## Table of distance to the site's neighbours, density of states near the Fermi level and change in volume per atom, point defects in crystals that contain lanthanum

The table lists the distance to the site's neighbours, density of states near the Fermi level and change in volume per atom of 7 point defects in crystals that contain lanthanum. All values were calculated with PBE in the unnamed plane-wave code.

```
crystal   crystal structure                      defect  mean distance to neighbours (Å)  DOS within 0.4 eV of the Fermi level (states/eV per atom)  change in volume (%)
LaZn              CsCl type  Zr-doped, cell of 32 atoms                             3.00                                                       0.98                 -2.20
LaTe              rock salt  Hf-doped, cell of 32 atoms                             3.04                                                       0.77                 -1.92
LaAs              rock salt                    12.5% Ca                             3.10                                                       0.33                 -0.74
LaCu2Ge2             I4/mmm                      10% Si                             2.41                                                       0.28                 -0.69
La5Pb3             P6_3/mcm                    8.33% Cd                             3.61                                                       1.18                 -0.49
LaCrSb3                Pbcm                     12.5% V                             2.82                                                       0.57                  0.12
LaAl3Ag                I4mm  Sn-doped, cell of 45 atoms                             2.81                                                       0.32                  0.86
```

The density of states near the Fermi level is highest for La5Pb3 with 8.33% Cd and lowest for LaCu2Ge2 with 10% Si. The two values are 1.18 states/eV per atom and 0.28 states/eV per atom. A larger distance to the site's neighbours usually goes with a higher density of states near the Fermi level in this table. Compare LaAs with 12.5% Ca and Zr-doped LaZn. LaAs with 12.5% Ca has the larger distance to the site's neighbours, 3.10 Å against 3.00 Å. Its density of states near the Fermi level, 0.33 states/eV per atom, is still lower than the 0.98 states/eV per atom of Zr-doped LaZn.